Crystals of two elements: minimum direct gaps

For 16 crystals of two elements, I ran r2SCAN calculations in GPAW and collected the minimum direct gaps in the table below. All geometries come from an earlier relaxation with PBEsol. The calculations do not produce the mean atomic mass. It is taken from the formula.

```json
[
  {"crystal": "MgTe3", "structure": "P-42_1m", "mean atomic mass (u)": 101.78, "minimum direct gap (eV)": 0.981},
  {"crystal": "LuN", "structure": "rock salt", "mean atomic mass (u)": 94.49, "minimum direct gap (eV)": 0.856},
  {"crystal": "GaAs", "structure": "zinc blende", "mean atomic mass (u)": 72.32, "minimum direct gap (eV)": 0.913},
  {"crystal": "Ta2O5", "structure": "Pmmn", "mean atomic mass (u)": 63.13, "minimum direct gap (eV)": 3.253},
  {"crystal": "RbCl", "structure": "rock salt", "mean atomic mass (u)": 60.46, "minimum direct gap (eV)": 5.659},
  {"crystal": "WO3", "structure": "P6/mmm", "mean atomic mass (u)": 57.96, "minimum direct gap (eV)": 1.730},
  {"crystal": "GaP", "structure": "zinc blende", "mean atomic mass (u)": 50.35, "minimum direct gap (eV)": 2.501},
  {"crystal": "ZrO2", "structure": "Pca2_1", "mean atomic mass (u)": 41.07, "minimum direct gap (eV)": 4.539},
  {"crystal": "FeF2", "structure": "rutile", "mean atomic mass (u)": 31.28, "minimum direct gap (eV)": 1.248},
  {"crystal": "ScN", "structure": "P6_3/mmc", "mean atomic mass (u)": 29.48, "minimum direct gap (eV)": 1.552},
  {"crystal": "ScN", "structure": "rock salt", "mean atomic mass (u)": 29.48, "minimum direct gap (eV)": 1.279},
  {"crystal": "Na3P", "structure": "P6_3/mmc", "mean atomic mass (u)": 24.99, "minimum direct gap (eV)": 0.990},
  {"crystal": "SiO2", "structure": "P6_222", "mean atomic mass (u)": 20.03, "minimum direct gap (eV)": 6.508},
  {"crystal": "SiO2", "structure": "P6_3/mmc", "mean atomic mass (u)": 20.03, "minimum direct gap (eV)": 6.056},
  {"crystal": "CO2", "structure": "P4_12_12", "mean atomic mass (u)": 14.67, "minimum direct gap (eV)": 7.608},
  {"crystal": "Li2O", "structure": "antifluorite", "mean atomic mass (u)": 9.96, "minimum direct gap (eV)": 6.163}
]
```

The minimum direct gap and the mean atomic mass tend to move in opposite directions in this table. RbCl and Na3P go against this: the minimum direct gap of RbCl is larger (5.659 eV against 0.990 eV), yet its mean atomic mass is higher (60.46 u against 24.99 u). LuN sits at the low end with a minimum direct gap of 0.856 eV, and CO2 at the high end with 7.608 eV. Split the table into the 7 crystals that contain oxygen and the others: the mean minimum direct gap is 5.122 eV for the first group and 1.775 eV for the second.